The maximum zone-centre phonon frequency without LO shift, transverse speed of sound, mean nearest-neighbour distance and shear modulus of 18 crystals of three elements were computed in MACE at the MACE-MPA-0+D3(BJ) level and are listed here.

<table>
<tr><th>crystal</th><th>structure</th><th>max. phonon at Γ, no LO shift (cm⁻¹)</th><th>transverse speed of sound (km/s)</th><th>mean nearest-neighbour distance (Å)</th><th>shear modulus (GPa)</th></tr>
<tr><td>GeC3O8</td><td>C2</td><td>1150.8</td><td>4.5</td><td>1.4090</td><td>72.50</td></tr>
<tr><td>Ce3ZrO8</td><td>P4/mmm</td><td>601.7</td><td>3.2</td><td>2.3058</td><td>70.78</td></tr>
<tr><td>Sr3ZnO4</td><td>Pm-3m</td><td>353.8</td><td>3.5</td><td>2.4998</td><td>64.72</td></tr>
<tr><td>MnGa2O4</td><td>spinel</td><td>667.1</td><td>3.2</td><td>2.0275</td><td>56.23</td></tr>
<tr><td>Sc2CdO4</td><td>spinel</td><td>622.4</td><td>3.2</td><td>2.1312</td><td>50.91</td></tr>
<tr><td>Al4AsP3</td><td>Amm2</td><td>422.0</td><td>3.9</td><td>2.3667</td><td>41.35</td></tr>
<tr><td>NbAsO4</td><td>P-1</td><td>846.6</td><td>2.9</td><td>1.8466</td><td>39.22</td></tr>
<tr><td>YGaO3</td><td>P3m1</td><td>657.8</td><td>2.5</td><td>2.0210</td><td>34.37</td></tr>
<tr><td>Ba3Lu2O6</td><td>I4/mmm</td><td>548.5</td><td>2.2</td><td>2.2710</td><td>33.97</td></tr>
<tr><td>Sr3SeO2</td><td>P-3m1</td><td>361.1</td><td>2.6</td><td>2.7131</td><td>33.61</td></tr>
<tr><td>Ga6SbAs5</td><td>P3m1</td><td>258.9</td><td>2.5</td><td>2.4728</td><td>32.14</td></tr>
<tr><td>Mg2SnSe3</td><td>Immm</td><td>236.0</td><td>2.5</td><td>2.7303</td><td>29.96</td></tr>
<tr><td>BeSnS2</td><td>Cm</td><td>487.4</td><td>2.3</td><td>2.2020</td><td>20.37</td></tr>
<tr><td>Na4BrCl3</td><td>I4/mmm</td><td>196.6</td><td>2.5</td><td>2.8001</td><td>15.46</td></tr>
<tr><td>Ta2Te2S9</td><td>Fdd2</td><td>358.4</td><td>1.4</td><td>2.3826</td><td>9.79</td></tr>
<tr><td>Cs3AgO</td><td>P6_3/mmc</td><td>289.2</td><td>1.4</td><td>3.0379</td><td>9.10</td></tr>
<tr><td>CuAgCl2</td><td>P4/mmm</td><td>236.8</td><td>1.2</td><td>2.6541</td><td>7.74</td></tr>
<tr><td>CsAgO</td><td>Cmcm</td><td>499.7</td><td>1.2</td><td>2.3709</td><td>7.00</td></tr>
</table>

The transverse speed of sound and the shear modulus mostly rise together across the table. The tendency fails for Na4BrCl3 and Ba3Lu2O6. Although Na4BrCl3 has the higher transverse speed of sound, 2.5 km/s against 2.2 km/s, its shear modulus of 15.46 GPa is lower than the 33.97 GPa of Ba3Lu2O6. Averaged over the 3 crystals that contain silver, the transverse speed of sound is 1.3 km/s, against 2.9 km/s for the rest.